# Computed elastic constant C33, Debye temperature and elastic constant C11 for crystals that contain nitrogen

The table below lists elastic constant C33, Debye temperature and elastic constant C11 for 11 crystals that contain nitrogen, calculated with GFN1-xTB in tblite 0.8.0. The average atomic mass column is taken from the chemical formula, not computed.

```
crystal,structure,C33 (GPa),elastic Debye temperature (K),mean atomic mass (u),C11 (GPa)
Al2Ga6As7N,P3m1,125,285.3,63,101.0
Al2Ga4As5N,P3m1,126,278.2,60,99.9
AlIn3P3N,P3m1,120,275.4,60,106.7
ScIn5N6,P31m,125,276.7,59,133.1
HfTiV2C2N2,P4/mmm,542,587.7,48,368.8
Sc2Ga5InN8,P-42m,135,384.7,42,144.7
Si5PbN8,R-3m,423,815.6,33,422.1
TiVCN,P4/mmm,431,700.2,31,367.9
Ti5C2N3,R-3m,410,728.9,31,405.7
Si5SnN8,R-3m,499,945.8,27,449.7
B5P3N2,R3m,533,1090.5,17,403.2
```

The Debye temperature of B5P3N2 is the highest in the set (1090.5 K), and that of AlIn3P3N is the lowest (275.4 K). Crystals with a higher mean atomic mass tend to have a lower Debye temperature, though not without exceptions. The tendency breaks for Al2Ga6As7N and ScIn5N6. Although the mean atomic mass of Al2Ga6As7N (63 u) is higher than that of ScIn5N6 (59 u), the Debye temperature of Al2Ga6As7N (285.3 K) is higher than that of ScIn5N6 (276.7 K).